For 15 films that contain nickel, the following table gives the density of states near the Fermi level and work function as calculated with PBEsol in GPAW.

```
crystal          crystal structure                     film  DOS within 0.2 eV of the Fermi level (states/eV per atom)  work function (eV)
Al2CoNi(001)                  P2_1                    9.1 Å                                                      0.635               4.481
Al5Ni2(100)                   C2/m                    4.4 Å                                                      0.579               4.371
CaNiAgP2(100)                I-4m2                    8.1 Å                                                      0.278               3.481
CoNiSi4(001)                  C2/m                   19.3 Å                                                      0.286               5.085
Ni3Sb4(001)                   C2/m                   15.7 Å                                                      0.535               4.488
CoNiSiGe(010)               Pmn2_1                   10.5 Å                                                      0.771               4.795
Ni3SiGe2(001)                    –   9 Å, Si at the surface                                                      0.449               4.445
NiBi(10-10)              NiAs type                    3.6 Å                                                      1.319               4.586
Co2NiCu3(11-20)                  –   7 Å, Ni at the surface                                                      1.015               4.535
Al7Ni2Cu9(100)                   –   9 Å, Ni at the surface                                                      0.503               4.571
CoNi2(0001)                      –  12 Å, Ni at the surface                                                      1.270               5.045
Ni4Te3S(10-10)                   –   14 Å, S at the surface                                                      0.669               5.317
NiPtSi2(110)                  P4mm                    4.6 Å                                                      0.241               4.994
NiRuGe2(001)                P2_1/m                    6.3 Å                                                      0.519               4.668
Al2NiCu(110)                P4/mmm                    8.2 Å                                                      0.367               4.783
```

Knowing the density of states near the Fermi level of a crystal here tells you little about its work function. No crystal here goes above the work function of Ni4Te3S(10-10), which is 5.317 eV, or below that of CaNiAgP2(100), which is 3.481 eV.